### Computed mean nearest-neighbour distance and formation energy for crystals of three elements

Calculated values, PBE in VASP: mean nearest-neighbour distance and formation energy for 12 crystals of three elements, one row per crystal. I took the mean atomic mass from the formula, not from the calculations.

```
crystal	structure	mean nearest-neighbour distance (Å)	mean atomic mass (u)	formation energy (eV/atom)
Ca2Cd3Si	R-3m	3.0852	74.25	-0.242
HgPbSe2	R-3m	2.9704	141.43	-0.285
Ge3Sn3As8	R-3m	2.6048	83.81	0.191
PdSbS	P2_13	2.5384	86.75	-0.392
Nb2CrSi6	C222	2.5187	45.15	-0.437
NiPt4Ge5	P3m1	2.5075	120.22	-0.323
OsSbP	Pmn2_1	2.4473	114.32	-0.228
Si3Ge2Sn	Cm	2.4450	58.04	0.102
Cu6Br5Cl	P31m	2.4215	68.02	-0.333
MgNi4Si	P-6m2	2.3612	47.86	-0.260
SrMgH4	P4/mmm	2.2405	19.33	-0.226
VMoB2	I4_1md	2.0570	42.13	-0.700
```

Ca2Cd3Si has the largest mean nearest-neighbour distance in the table (3.0852 Å), and VMoB2 has the smallest mean nearest-neighbour distance (2.0570 Å). Where the mean nearest-neighbour distance is larger, the mean atomic mass is usually higher too. The rule is not strict.

One exception is Ca2Cd3Si: its mean nearest-neighbour distance is larger than that of NiPt4Ge5 (3.0852 Å against 2.5075 Å), yet its mean atomic mass is lower (74.25 u against 120.22 u). Nb2CrSi6 and Cu6Br5Cl also go against the trend. Nb2CrSi6 has the larger mean nearest-neighbour distance of the two (2.5187 Å against 2.4215 Å), but its mean atomic mass is lower than that of Cu6Br5Cl (45.15 u against 68.02 u). Nb2CrSi6 and NiPt4Ge5 have nearly the same mean nearest-neighbour distance (2.5187 Å and 2.5075 Å), but clearly different mean atomic masses (45.15 u and 120.22 u).